Using Elk 10.4.9 with AM05, the densities of states near the Fermi level were calculated for 7 crystals that contain tungsten. The table shows the results. The crystal structures were relaxed beforehand with r2SCAN, a different method from the one used for these values. Mean atomic masses come straight from the formula, not from the calculations.

```
crystal   structure  DOS within 0.2 eV of the Fermi level (states/eV per atom)  mean atomic mass (u)
WSi2         I4/mmm                                                       0.08                    80
TiRu5W4      P4/mmm                                                       0.84                   129
TiCu6W         Pmm2                                                       0.39                    77
TaWMo2P4       Amm2                                                       0.40                    85
AlW            Cmmm                                                       0.46                   105
TaRe2WP4       Amm2                                                       0.49                   108
WP2            C2/m                                                       0.29                    82
```

In most cases, a crystal with a higher mean atomic mass also has a higher density of states near the Fermi level. Against this tendency, WSi2 has a higher mean atomic mass than TiCu6W (80 u against 77 u) and still a lower density of states near the Fermi level (0.08 states/eV per atom against 0.39 states/eV per atom). TiRu5W4 has the highest density of states near the Fermi level in the table, 0.84 states/eV per atom, and WSi2 the lowest, 0.08 states/eV per atom.